Comparison of crystals that contain cobalt by calculated elastic constant C11 and formation energy

For 13 crystals that contain cobalt, the elastic constant C11 and formation energy were calculated with MACE-MPA-0 using MACE, and the results are given in the table.

| crystal | C11 (GPa) | formation energy (eV/atom) |
|---|---|---|
| CoRe6Mo (P-6m2) | 441.9 | 0.048 |
| Co3Ru2W (P3m1) | 399.1 | 0.175 |
| Co4Ni4CN (P4/mmm) | 371.2 | 0.148 |
| Co3NiSi3Ge (R3) | 355.2 | -0.472 |
| Ta2NbCo9 (P4/mmm) | 339.4 | -0.211 |
| Co2NiCu (I4/mmm) | 269.2 | 0.103 |
| Co3Ag (Cu3Au type) | 222.4 | 0.377 |
| Co3Ag (I4/mmm) | 197.3 | 0.358 |
| Al2Co9Ge (P4/mmm) | 194.6 | -0.140 |
| CoNiMo2 (P3m1) | 193.5 | 0.227 |
| Al3Co (P4/mmm) | 173.5 | -0.268 |
| CoAg3 (P-6m2) | 160.1 | 0.265 |
| CoNiTe4 (P-3m1) | 112.7 | -0.248 |

A clear correlation between elastic constant C11 and formation energy is not found in the present data.